Point defects in crystals that contain nickel: calculated substitution energy and distance to the site's neighbours

For 7 point defects in crystals that contain nickel we calculated the substitution energy and distance to the site's neighbours with MACE-MPA-0, using MACE 0.3.16, and the results are collected in the table below.

```
crystal     crystal structure                      defect  substitution energy (eV)  mean distance to neighbours (Å)
CoNi2Si6                 Immm  Mn-doped, cell of 36 atoms                       0.9                             2.35
Al4CoNi3               P4/mmm  Fe-doped, cell of 64 atoms                       0.3                             2.46
Fe4Co3Ni                Im-3m  Mn-doped, cell of 32 atoms                       0.5                             2.46
CoNiPt2Si4                 Pm  Cu-doped, cell of 32 atoms                       1.3                             2.56
Al2NiPt                I4/mmm  Pd-doped, cell of 32 atoms                       0.4                             2.78
ZrZnNi4                 F-43m  Ti-doped, cell of 24 atoms                       0.7                             2.80
In3Ni2                  P-3m1  Cu-doped, cell of 30 atoms                       0.5                             2.82
```

The highest substitution energy in the table belongs to Cu-doped CoNiPt2Si4, at 1.3 eV, while Fe-doped Al4CoNi3 has the lowest, at 0.3 eV. Sorting the crystals by distance to the site's neighbours gives no clear ordering of the substitution energy.

The defects here carry no charge, and their energies assume exchange of atoms with the pure elements.